### Computed volume per atom and density, crystals of space group Pmn2_1

Entries: 6 crystals of space group Pmn2_1. Columns: volume per atom and density, as calculated with CHGNet 0.3.0+D3(BJ) in the chgnet package. The mean atomic mass is not a calculated result. It follows from the formula.

```
crystal  volume per atom (Å³)  density (g/cm³)  mean atomic mass (u)
TaBiTe4                 29.82             8.36                150.05
In2AsP                  26.74             5.21                 83.88
Ga2AsP                  21.24             4.80                 61.34
SnO                     18.65             6.00                 67.35
AlCuS2                  17.98             3.57                 38.66
MgZnO2                  12.02             4.20                 30.42
```

TaBiTe4 has the largest volume per atom (29.82 Å³), MgZnO2 the smallest (12.02 Å³). As a rule, though not without exceptions, a crystal with a larger volume per atom also has a higher mean atomic mass. Not every pair follows this. For Ga2AsP the volume per atom is 21.24 Å³, for SnO it is 18.65 Å³, yet the mean atomic mass of Ga2AsP, at 61.34 u, is lower than the 67.35 u of SnO.